## Point defects in crystals that contain potassium: outward shift of the neighbours and maximum shift of a host atom

The following table presents calculated values of the outward shift of the neighbours and maximum shift of a host atom for 8 point defects in crystals that contain potassium. The calculations were performed in Quantum ESPRESSO with PBEsol.

```
crystal    crystal structure                                                                 defect  mean outward shift of neighbours (Å)  max. shift of a host atom (Å)
K                        fcc                                            K vacancy, cell of 26 atoms                                -0.044                           0.04
K2PdCl4               P4/mmm  K vacancy, +0.75% biaxial strain in the (001) plane, cell of 27 atoms                                 0.072                           0.17
CsRbKCrF6              F-43m                                           Rb vacancy, cell of 39 atoms                                 0.171                           0.19
K2GeF6                 P-3m1                                            F vacancy, cell of 26 atoms                                -0.071                           0.20
KNiF3       cubic perovskite                                            K vacancy, cell of 39 atoms                                 0.064                           0.06
K2BrCl                P4/mmm                                           Cl vacancy, cell of 31 atoms                                 0.058                           0.06
Rb2KTaO8               I-42m                                           Rb vacancy, cell of 23 atoms                                 0.034                           0.10
K2WCl6                 Fm-3m                                            K vacancy, cell of 35 atoms                                 0.025                           0.03
```

The outward shift of the neighbours does not appear to follow the maximum shift of a host atom in any consistent way across this set of crystals. Among these crystals, the outward shift of the neighbours is largest for the Rb vacancy in CsRbKCrF6 (0.171 Å) and smallest for the F vacancy in K2GeF6 (-0.071 Å).